### Point defects in crystals that contain rhenium: calculated maximum shift of a host atom and defect formation energy

Calculations with PET-OMat-S in UPET 0.3.1 supplied the maximum shift of a host atom and defect formation energy shown here for 11 point defects in crystals that contain rhenium.

```json
[
  {"crystal": "ReO3", "crystal structure": "ReO3 type", "defect": "Re vacancy, cell of 31 atoms", "max. shift of a host atom (Å)": 0.11, "defect formation energy (eV)": 10.4},
  {"crystal": "RuReB4", "crystal structure": "P-6m2", "defect": "C interstitial, cell of 25 atoms", "max. shift of a host atom (Å)": 0.87, "defect formation energy (eV)": 5.3},
  {"crystal": "TiReSi", "crystal structure": "P-62m", "defect": "Ti vacancy, cell of 26 atoms", "max. shift of a host atom (Å)": 0.18, "defect formation energy (eV)": 3.9},
  {"crystal": "ReMoTe2S2", "crystal structure": "Imm2", "defect": "S vacancy (next to 2 Mo and 1 Re), cell of 23 atoms", "max. shift of a host atom (Å)": 0.06, "defect formation energy (eV)": 3.8},
  {"crystal": "ReTeS", "crystal structure": "F-43m", "defect": "Te-on-Re antisite, cell of 24 atoms", "max. shift of a host atom (Å)": 0.43, "defect formation energy (eV)": 3.8},
  {"crystal": "Mn5Pt2Re", "crystal structure": "P4/mmm", "defect": "Pt vacancy (next to 12 Mn), cell of 31 atoms", "max. shift of a host atom (Å)": 0.05, "defect formation energy (eV)": 3.3},
  {"crystal": "HfRe2", "crystal structure": "P6_3/mmc", "defect": "Re vacancy (site 1 of 2), cell of 35 atoms", "max. shift of a host atom (Å)": 0.09, "defect formation energy (eV)": 3.1},
  {"crystal": "Li2ReCl6", "crystal structure": "–", "defect": "Li vacancy, sheet, cell of 35 atoms", "max. shift of a host atom (Å)": 0.12, "defect formation energy (eV)": 3.0},
  {"crystal": "ZrReSi", "crystal structure": "P-62m", "defect": "Re vacancy, cell of 26 atoms", "max. shift of a host atom (Å)": 0.13, "defect formation energy (eV)": 2.0},
  {"crystal": "TiTaRe2", "crystal structure": "Heusler", "defect": "Ti-on-Ta antisite, cell of 32 atoms", "max. shift of a host atom (Å)": 0.01, "defect formation energy (eV)": 0.2},
  {"crystal": "LuAlNiRe", "crystal structure": "F-43m", "defect": "Ni-on-Lu antisite, cell of 32 atoms", "max. shift of a host atom (Å)": 0.30, "defect formation energy (eV)": -0.5}
]
```

Values of maximum shift of a host atom range from 0.01 Å for the Ti-on-Ta antisite in TiTaRe2 up to 0.87 Å for the C interstitial in RuReB4. Comparing defect formation energy with maximum shift of a host atom across the entries reveals no clear pattern.

The defects are neutral, and their energies are for atoms exchanged with the pure elements.